# Density of states near the Fermi level and work function of films with (010) faces

The table below lists the density of states near the Fermi level and work function of 12 films with (010) faces, all calculated with r2SCAN in VASP 6.6.1. The crystal structures used here had been relaxed beforehand with another method, PBEsol.

```
crystal          crystal structure                    film  DOS within 0.2 eV of the Fermi level (states/eV per atom)  work function (eV)
ZrPtSi2(010)                Pmc2_1                  20.8 Å                                                       0.55               3.037
TiB(010)                      Pnma                   4.6 Å                                                       0.83               3.836
TiNbGe2(010)                  Cmmm                   7.0 Å                                                       0.68               3.939
ZrTiSi2(010)                P2_1/m                   3.7 Å                                                       0.59               4.042
NbSb2(010)                    C2/m                   7.2 Å                                                       0.57               4.491
NiCu2Sn(010)                P2_1/m                   4.3 Å                                                       0.60               4.605
Fe2Co2NiPt(010)               Amm2                   3.6 Å                                                       0.81               4.632
ZrHfCo4Si4(010)               C2/m                   3.7 Å                                                       0.76               4.687
PdPtGe2(010)                Pmc2_1                  12.3 Å                                                       0.45               4.745
AlMo3(010)                    Immm                   4.4 Å                                                       1.04               4.771
Al3Cu2Ir(010)                 Cmmm                  12.5 Å                                                       0.27               4.857
PtIr(010)                        –  8 Å, Ir at the surface                                                       1.28               5.610
```

Sorting the crystals by density of states near the Fermi level leaves the work function scattered, so within this table the two are not clearly related. Taking the 3 crystals that contain zirconium as one group, we find a mean work function of 3.922 eV, and for all other crystals 4.610 eV.